Using SIESTA 5.4.2 at the vdW-DF-cx level, we calculated the minimum direct gap, mean nearest-neighbour distance and density of 9 crystals of space group P-3m1. The table summarizes the results.

```
crystal     minimum direct gap (eV)  mean nearest-neighbour distance (Å)  density (g/cm³)
WMoTe4                        0.923                                2.742             8.61
Ti2SnPb3O9                    2.604                                2.131             8.48
WMoSe4                        1.290                                2.552             8.03
GeBi4Te7                      0.431                                3.081             7.59
La2O3                         3.925                                2.433             6.69
WMoS4                         1.541                                2.414             6.38
La2SeO2                       2.782                                2.549             6.30
MoSeS                         1.568                                2.461             6.03
SnSeS                         0.895                                2.674             5.14
```

The data give no clear link between the minimum direct gap and the density. A mean density of 5.85 g/cm³ is found for the 3 crystals that contain sulfur, against 7.62 g/cm³ for all others. WMoTe4 has the highest density in the table at 8.61 g/cm³, while SnSeS has the lowest at 5.14 g/cm³.